Crystals with the bcc structure: Fermi velocity and lattice parameter a

Below are Fermi velocity and lattice parameter a for 13 crystals with the bcc structure. They come from calculations with PW91, carried out in VASP 6.6.1.

```
crystal  mean Fermi velocity (×10⁵ m/s)  a (Å)
Cs                                 5.37  6.134
Rb                                 7.29  5.658
K                                  8.24  5.278
Ba                                 3.80  5.002
Na                                10.65  4.175
Ta                                 5.89  3.321
Nb                                 5.47  3.310
Au                                13.75  3.308
Ag                                13.74  3.301
W                                  8.03  3.191
Mo                                 7.83  3.165
V                                  3.89  2.994
Fe                                 3.95  2.828
```

There is no clear link between Fermi velocity and lattice parameter a in this set.